Computed density, volume per atom and formation energy across crystals of two elements

For 14 crystals of two elements, the table gives the density, volume per atom and formation energy. These are calculated values, obtained with r2SCAN in the unnamed plane-wave code. The mean atomic mass column is derived from the formula and is not a computed property.

```
crystal           density (g/cm³)  volume per atom (Å³)  formation energy (eV/atom)  mean atomic mass (u)
WB2 (P6/mmm)               13.003                   8.7                       -0.05                    68
Ge3N4 (I-43d)               5.772                  11.3                       -0.11                    39
AlCu7 (Fm-3m)               8.312                  11.8                       -0.09                    59
Co3Cu5 (P-6m2)              8.254                  12.4                        0.39                    62
Cu3Pt (P-6m2)              12.582                  12.7                       -0.06                    96
VSi (Amm2)                  5.078                  12.9                       -0.34                    40
CuRu3 (P-6m2)              11.518                  13.2                        0.12                    92
Y2O3 (Pbcn)                 5.322                  14.1                       -3.83                    45
Sn3N4 (I-43d)               6.573                  14.9                        0.23                    59
CaO2 (I4_1/amd)             2.377                  16.8                       -1.32                    24
Au8Sn (I4/mmm)             17.247                  18.1                        0.01                   188
HfAg3 (P6_3/mmc)           11.305                  18.4                        0.19                   126
In2Ag (P4/mmm)              8.147                  22.9                       -0.05                   113
TlSe (I4/mcm)               8.009                  29.4                       -0.38                   142
```

The highest density in the table belongs to Au8Sn, at 17.247 g/cm³. At the other end, CaO2 has the lowest density, at 2.377 g/cm³. By and large, the mean atomic mass and the density rise together here: where the mean atomic mass is higher, the density is usually higher too.

The trend does not hold for TlSe compared with WB2. Although TlSe has the higher mean atomic mass, 142 u against 68 u, its density of 8.009 g/cm³ is lower than the 13.003 g/cm³ of WB2. Why is TlSe less dense than WB2 despite its heavier atoms? Its atoms occupy more space, 29.4 Å³ compared with 8.7 Å³, and density is just mean atomic mass over volume per atom.